Calculated mean nearest-neighbour distance, band gap and density for crystals of space group P-4m2

Table of mean nearest-neighbour distance, band gap and density, calculated with WC in Quantum ESPRESSO, covering 14 crystals of space group P-4m2. The mean atomic mass needs no calculation beyond the formula. WC tends to give band gaps below the measured values.

| crystal | mean nearest-neighbour distance (Å) | band gap (eV) | density (g/cm³) | mean atomic mass (u) |
|---|---|---|---|---|
| B2PN | 1.730 | 0.327 | 3.2 | 16.7 |
| ScNbO4 | 2.005 | 1.841 | 5.4 | 33.6 |
| B2SbN | 1.866 | 0.000 | 5.5 | 39.3 |
| NbAlO4 | 1.903 | 2.237 | 5.2 | 30.6 |
| ZnCdO2 | 2.034 | 0.000 | 6.3 | 52.4 |
| GaSbN2 | 2.052 | 0.000 | 6.2 | 54.9 |
| Cd2TeS | 2.623 | 0.371 | 5.4 | 96.1 |
| GaAlSb2 | 2.653 | 0.384 | 4.9 | 85.1 |
| AlGaBi2 | 2.744 | 0.000 | 6.7 | 128.7 |
| Cd2TeSe | 2.697 | 0.342 | 5.7 | 107.8 |
| ZrTiSe4 | 2.615 | 0.000 | 5.7 | 75.8 |
| MgZnO2 | 1.971 | 1.865 | 4.3 | 30.4 |
| B2AsN | 1.775 | 0.000 | 4.8 | 27.6 |
| In2SbP | 2.641 | 0.000 | 5.3 | 95.6 |

Of all entries, AlGaBi2 shows the largest mean nearest-neighbour distance (2.744 Å) and B2PN the smallest (1.730 Å). In crystals whose mean nearest-neighbour distance is larger, the mean atomic mass is mostly higher. GaAlSb2 goes against this: its mean nearest-neighbour distance is larger than that of Cd2TeS (2.653 Å against 2.623 Å), yet its mean atomic mass of 85.1 u is lower than the 96.1 u of Cd2TeS. The mean nearest-neighbour distance goes up steadily as one element is swapped for the next down its group (B2PN 1.730 Å, B2AsN 1.775 Å, B2SbN 1.866 Å).